## Shear modulus, elastic constant C33 and density of crystals of three elements

This brief covers 9 crystals of three elements. Their shear modulus, elastic constant C33 and density were calculated with PET-OMat-S, run in UPET.

```json
[
  {"crystal": "TaMoB4", "structure": "P-6m2", "shear modulus (GPa)": 203, "C33 (GPa)": 541, "density (g/cm³)": 9.3},
  {"crystal": "AlMoN2", "structure": "P-3m1", "shear modulus (GPa)": 199, "C33 (GPa)": 720, "density (g/cm³)": 6.7},
  {"crystal": "ZrCr2N3", "structure": "P-3m1", "shear modulus (GPa)": 129, "C33 (GPa)": 280, "density (g/cm³)": 6.6},
  {"crystal": "NbAl10W", "structure": "P312", "shear modulus (GPa)": 91, "C33 (GPa)": 233, "density (g/cm³)": 4.8},
  {"crystal": "VWN2", "structure": "P4/mmm", "shear modulus (GPa)": 51, "C33 (GPa)": 618, "density (g/cm³)": 11.3},
  {"crystal": "In2Co2Au", "structure": "P3m1", "shear modulus (GPa)": 38, "C33 (GPa)": 216, "density (g/cm³)": 10.4},
  {"crystal": "MnWF6", "structure": "R-3", "shear modulus (GPa)": 14, "C33 (GPa)": 41, "density (g/cm³)": 4.4},
  {"crystal": "CuAgBr2", "structure": "R3m", "shear modulus (GPa)": 7, "C33 (GPa)": 61, "density (g/cm³)": 5.1},
  {"crystal": "Cs3As2I9", "structure": "P-3m1", "shear modulus (GPa)": 3, "C33 (GPa)": 10, "density (g/cm³)": 4.3}
]
```

As a tendency, a higher elastic constant C33 goes with a higher density. Compare AlMoN2 with In2Co2Au: the elastic constant C33 is 720 GPa against 216 GPa, so higher for AlMoN2, while the density of AlMoN2 is lower, 6.7 g/cm³ against 10.4 g/cm³. The highest density belongs to VWN2 and the lowest density to Cs3As2I9.